### Crystals that contain carbon: elastic constant C13 and maximum zone-centre phonon frequency without LO shift

Calculations with PET-OMAD-S in UPET gave the elastic constant C13 and maximum zone-centre phonon frequency without LO shift listed here for 9 crystals that contain carbon. The mean atomic mass is taken from the formula rather than from the calculations.

| crystal | structure | mean atomic mass (u) | C13 (GPa) | max. phonon at Γ, no LO shift (cm⁻¹) |
|---|---|---|---|---|
| HfMo2CN2 | P3m1 | 68 | 256.89 | 667.58 |
| TaWC | P3m1 | 126 | 195.44 | 669.03 |
| Zr2NbC2N | P-3m1 | 52 | 156.79 | 626.05 |
| Hf4Ta2CN5 | P-3m1 | 96 | 148.40 | 681.52 |
| ZrHf4C5 | R-3m | 87 | 137.90 | 665.51 |
| Ta3Al4C6 | R-3m | 56 | 113.44 | 805.56 |
| Si7Ge4PbC4 | P3m1 | 46 | 83.92 | 733.53 |
| TaSi7C8 | P3m1 | 30 | 81.72 | 887.47 |
| Si4Ge3Pb2C3 | P3m1 | 65 | 45.22 | 736.65 |

A higher elastic constant C13 is, as a rule, accompanied by a lower maximum zone-centre phonon frequency without LO shift. The tendency does not hold for HfMo2CN2 and Zr2NbC2N. Although the elastic constant C13 of HfMo2CN2, 256.89 GPa, is higher than that of Zr2NbC2N, 156.79 GPa, its maximum zone-centre phonon frequency without LO shift of 667.58 cm⁻¹ is higher than the 626.05 cm⁻¹ of Zr2NbC2N.

The mean maximum zone-centre phonon frequency without LO shift is 785.88 cm⁻¹ for the 3 crystals that contain silicon and 685.88 cm⁻¹ for the others. TaSi7C8 has the highest maximum zone-centre phonon frequency without LO shift, 887.47 cm⁻¹, while Zr2NbC2N has the lowest, 626.05 cm⁻¹.